Crystals with the antifluorite structure: calculated transverse speed of sound, band gap and elastic constant C44

The table below collects the calculated transverse speed of sound, band gap and elastic constant C44 of 12 crystals with the antifluorite structure, obtained with LDA in CP2K.

\begin{tabular}{lrrr}
\hline
crystal & transverse speed of sound (km/s) & band gap (eV) & C44 (GPa) \\
\hline
K2Te & 1.6 & 2.14 & 7 \\
Rb2Te & 1.3 & 1.82 & 5 \\
Cs2Te & 0.9 & 1.73 & 3 \\
Ca2Sn & 2.6 & 0.61 & 20 \\
Ca2Ge & 3.0 & 0.47 & 21 \\
Ca2Si & 3.6 & 0.45 & 21 \\
Mg2Si & 4.9 & 0.24 & 47 \\
Al2Ni & 3.6 & 0.00 & 55 \\
Zn2Ge & 1.4 & 0.00 & 18 \\
Al2Co & 3.5 & 0.00 & 50 \\
Cu2C & 3.1 & 0.00 & 52 \\
Cd2Ge & 1.2 & 0.00 & 12 \\
\hline
\end{tabular}

Down the series Ca2Si 0.45 eV, Ca2Ge 0.47 eV, Ca2Sn 0.61 eV, the band gap rises at each step. Where the elastic constant C44 is higher, the band gap is usually smaller. An exception appears with Ca2Ge and Cd2Ge. Although Ca2Ge has the higher elastic constant C44 (21 GPa against 12 GPa), its band gap of 0.47 eV is larger than the 0.00 eV of Cd2Ge. Among the 3 crystals that contain tellurium, the mean band gap is 1.90 eV, compared with 0.20 eV for the remaining ones.